## Elastic constant C33, Young's modulus and longitudinal speed of sound of crystals that contain oxygen

We calculated the elastic constant C33, Young's modulus and longitudinal speed of sound of 12 crystals that contain oxygen with SevenNet-l3i5+D3(BJ), using SevenNet 0.13.0, and the results are collected in the table.

| crystal | structure | C33 (GPa) | Young's modulus (GPa) | longitudinal speed of sound (km/s) |
|---|---|---|---|---|
| LaTaPb2O6 | R-3 | 137.9 | 93.6 | 4.1 |
| AlInO3 | R3c | 240.1 | 245.8 | 7.1 |
| TiZn2PbO6 | R3 | 215.2 | 152.6 | 5.8 |
| LuScAl2O6 | P-3m1 | 288.8 | 243.0 | 7.5 |
| BaGaBCl2O3 | P6_3/m | 28.6 | 49.7 | 4.1 |
| AlInCdO4 | R3m | 290.1 | 96.6 | 5.8 |
| HfZn4SiO8 | I-4 | 150.7 | 79.1 | 5.2 |
| Zr3Hf2O10 | R-3m | 331.5 | 257.7 | 6.8 |
| TiSnPb2O6 | P4mm | 124.3 | 147.6 | 4.8 |
| ScIn3O6 | R3 | 208.6 | 166.0 | 6.2 |
| Ba2TaAlO6 | P4/mmm | 210.4 | 251.3 | 6.3 |
| Hf2SiGeO8 | I-4 | 341.6 | 247.2 | 6.7 |

The highest elastic constant C33 in the table belongs to Hf2SiGeO8, at 341.6 GPa, and the lowest to BaGaBCl2O3, at 28.6 GPa. On the whole, crystals with a higher longitudinal speed of sound also have a higher elastic constant C33, though the pattern is not without exceptions. LuScAl2O6 does not fit this tendency: its longitudinal speed of sound is higher than that of Hf2SiGeO8 (7.5 km/s against 6.7 km/s), yet its elastic constant C33 is lower (288.8 GPa against 341.6 GPa). Averaged over the 3 crystals that contain hafnium, the elastic constant C33 comes to 274.6 GPa. For the remaining crystals the mean is 193.8 GPa.